## Computed net spin moment per atom and volume per atom of crystals that contain zinc

The table lists the net spin moment per atom and volume per atom of 17 crystals that contain zinc, calculated with PBE in VASP. Calculations of this kind do not show whether all of these crystals can be made. Some of them exist only on paper.

| crystal | structure | net moment per atom (μB) | volume per atom (Å³) |
|---|---|---|---|
| MnZnSe2 | R3m | 1.250 | 24.73 |
| Mn2Zn3Ga2 | Pnma | 0.771 | 14.90 |
| Mn3Zn9Si | P6_3/mmc | 0.552 | 14.41 |
| Hf2MnZnO6 | R3 | 0.500 | 12.10 |
| Ti3Zn2CrC | Fd-3m | 0.284 | 13.89 |
| Ca2MnZn2Ga9 | C222 | 0.243 | 18.85 |
| VMnZnAl9 | P-6m2 | 0.145 | 15.82 |
| Lu2Mn5Zn12 | R-3m | 0.120 | 15.53 |
| Zn4CuO5 | I-4m2 | 0.099 | 12.29 |
| Zn2GaCoN | P4/mmm | 0.095 | 13.44 |
| LuZnNi | Pnma | 0.000 | 16.93 |
| Zn2Ni5B2As | P4/mbm | 0.000 | 10.89 |
| CaZnFe | Pmc2_1 | 0.000 | 20.84 |
| NbZn4Cr | P6_3/mmc | 0.000 | 14.77 |
| Sc2ZnNi | P6_3cm | 0.000 | 17.60 |
| Zn5Ni4Rh4C4 | Cmmm | 0.000 | 11.39 |
| Zn4Be8Ni | I4/mmm | 0.000 | 10.52 |

Sorting by net spin moment per atom does not produce any recognizable order in the volume per atom.